## Table of band gap and surface energy relative to the bulk and H2: films with (100) faces

Below are band gap and surface energy relative to the bulk and H2 for 8 films with (100) faces. The values come from PBEsol calculations run in GPAW.

```
crystal        crystal structure              film  band gap (eV)  surface energy against bulk and H2 (J/m²)
Ge(100)                 P4_32_12   8.9 Å, H-capped           0.97                                       0.48
GeSn(100)                   Pmna   4.3 Å, H-capped           1.47                                       0.37
SiGe3Sn2(100)               Imm2   6.3 Å, H-capped           0.72                                       0.34
SiGe3(100)                 P-4m2  13.9 Å, H-capped           0.76                                       0.32
SiGe(100)                   Imm2   3.9 Å, H-capped           2.02                                       0.25
Si3Ge(100)                  Fmm2  11.7 Å, H-capped           0.73                                       0.24
SiSn(100)                   Pmm2  14.7 Å, H-capped           0.73                                       0.21
Si5Ge(100)                  Imm2   7.8 Å, H-capped           1.08                                       0.21
```

In this table, surface energy relative to the bulk and H2 and band gap show no clear relation.